Crystals that contain tantalum: Poisson's ratio and formation energy

Each of the 11 crystals that contain tantalum below appears with its Poisson's ratio and formation energy, computed with MACE-MPA-0 in MACE.

| crystal | structure | Poisson's ratio | formation energy (eV/atom) |
|---|---|---|---|
| HfTaNb4N6 | P3m1 | 0.31 | −1.139 |
| Ta2AlRhO8 | Imm2 | 0.30 | −2.574 |
| Ta2CuHgO6 | R32 | 0.33 | −2.016 |
| YTaN2 | P6_3/mmc | 0.26 | −1.508 |
| ScTaPd2Sn2 | R3m | 0.35 | −0.512 |
| TiTaAl2 | Cmmm | 0.31 | −0.330 |
| Ta3Pd | Pm-3n | 0.35 | −0.155 |
| TaAlCoRh | P4mm | 0.33 | −0.610 |
| Ta3WN4 | Imm2 | 0.34 | −0.865 |
| Ta2NbAlCo8 | C2/m | 0.33 | −0.248 |
| Na2TaNbO6 | P4/mmm | 0.27 | −2.677 |

Of all entries, Ta3Pd has the highest formation energy (−0.155 eV/atom) and Na2TaNbO6 the lowest (−2.677 eV/atom). In general, a higher Poisson's ratio goes with a higher formation energy in this table, though not in every case. One case against the tendency: Ta3WN4, with a higher Poisson's ratio than TiTaAl2 (0.34 against 0.31), has a formation energy of −0.865 eV/atom, which is lower than the −0.330 eV/atom of TiTaAl2. Taking only the 3 crystals that contain oxygen, the mean formation energy comes to −2.422 eV/atom. The remaining crystals give −0.671 eV/atom.